**Density and mean nearest-neighbour distance for crystals of three elements**

The table gives density and mean nearest-neighbour distance for 12 crystals of three elements, calculated with optB88-vdW in VASP. Unlike the other columns, mean atomic mass follows from the formula alone.

| crystal | structure | mean atomic mass (u) | density (g/cm³) | mean nearest-neighbour distance (Å) |
|---|---|---|---|---|
| PbZrO3 | cubic perovskite | 69.28 | 7.9 | 2.258 |
| Sb4PI | P4mm | 107.49 | 5.8 | 2.823 |
| YPO4 | I4_1/amd | 30.65 | 4.2 | 1.677 |
| ZnPtAs2 | R3m | 102.58 | 7.5 | 2.432 |
| TiTaSi4 | F222 | 56.86 | 6.5 | 2.551 |
| SrCuO2 | P4/mmm | 45.79 | 5.7 | 2.135 |
| Lu2TlAg | Heusler | 165.55 | 11.5 | 3.145 |
| GeSn3O8 | Immm | 46.40 | 6.5 | 1.985 |
| Hf3GeO8 | P-43m | 61.34 | 9.5 | 1.966 |
| ZnHgSe2 | P3m1 | 105.98 | 6.5 | 2.552 |
| YAlO3 | Pnma | 32.78 | 5.3 | 1.983 |
| AlWMo | I4mm | 102.26 | 10.8 | 2.699 |

Of the crystals listed, Lu2TlAg has the largest mean nearest-neighbour distance (3.145 Å). The smallest belongs to YPO4 (1.677 Å). The tendency is for the mean atomic mass to be higher in crystals whose mean nearest-neighbour distance is larger.

Not every pair follows the tendency. SrCuO2 has a larger mean nearest-neighbour distance than Hf3GeO8 (2.135 Å and 1.966 Å), but its mean atomic mass is lower (45.79 u and 61.34 u). Likewise for TiTaSi4 and PbZrO3. The mean nearest-neighbour distance of TiTaSi4 is larger (2.551 Å against 2.258 Å), but its mean atomic mass is lower (56.86 u against 69.28 u).